Crystals that contain bromine: band gap, minimum optical phonon frequency and volume per atom

The table below lists the band gap, minimum optical phonon frequency and volume per atom of 14 crystals that contain bromine, all calculated with PBEsol in SIESTA.

| crystal | structure | band gap (eV) | min. optical phonon at Γ (cm⁻¹) | volume per atom (Å³) |
|---|---|---|---|---|
| Li2AgSbBr6 | Fm-3m | 0.6 | −169.5 | 33.0 |
| NaSnIBr2 | P4/mmm | 0.0 | −61.1 | 39.9 |
| Cd3Br4F2 | I4/mmm | 1.8 | −29.7 | 30.0 |
| K2TiBr2Cl4 | Imm2 | 1.3 | −27.6 | 26.1 |
| RbInBr4 | P2_1/c | 1.7 | 17.4 | 33.0 |
| NaBiBr2F2 | P4mm | 1.5 | 38.9 | 19.3 |
| BaNa2BrN | P4/mmm | 0.0 | 41.5 | 24.6 |
| TlSbPBr | R3m | 0.0 | 47.9 | 28.0 |
| Co2PBr | P-6m2 | 0.0 | 55.3 | 13.9 |
| CsKBr2 | P-3m1 | 4.4 | 55.8 | 40.0 |
| La2Br3F3 | P-6 | 3.5 | 55.9 | 21.4 |
| La2I3Br3 | P-6 | 2.5 | 61.9 | 33.8 |
| Ca2PBr | R-3m | 1.5 | 77.4 | 26.2 |
| LuBr2 | fluorite | 0.0 | 118.3 | 26.0 |

Of the crystals in the table, LuBr2 has the highest minimum optical phonon frequency, at 118.3 cm⁻¹, and Li2AgSbBr6 has the lowest minimum optical phonon frequency, at −169.5 cm⁻¹. Sorting by minimum optical phonon frequency leaves the volume per atom without a clear pattern. CsKBr2 (55.8 cm⁻¹) and La2Br3F3 (55.9 cm⁻¹) match closely in minimum optical phonon frequency. In volume per atom they are clearly apart, with 40.0 Å³ and 21.4 Å³.

Imaginary phonon frequencies are listed in the table as negative numbers. Where one appears, the structure is not stable in this form.